### Calculated lattice parameter a and band gap of crystals of space group Pnc2 that contain oxygen

The following table holds the lattice parameter a and band gap of 9 crystals of space group Pnc2 that contain oxygen. All values come from calculations with PBEsol in VASP.

| crystal | a (Å) | band gap (eV) |
|---|---|---|
| TaAlO4 | 4.84 | 3.597 |
| TiVO4 | 4.86 | 0.000 |
| Y4S3O3 | 7.12 | 2.466 |
| TiWO4 | 4.95 | 0.000 |
| TaNbAl2O8 | 4.76 | 2.956 |
| Y2TaNbO8 | 5.16 | 3.023 |
| HfTiO4 | 5.01 | 3.159 |
| HfSnO4 | 5.21 | 2.995 |
| WMoO4 | 4.72 | 0.000 |

In this table the band gap and the lattice parameter a show no clear relation. The 3 crystals that contain tantalum have a mean band gap of 3.192 eV, and the others have one of 1.437 eV.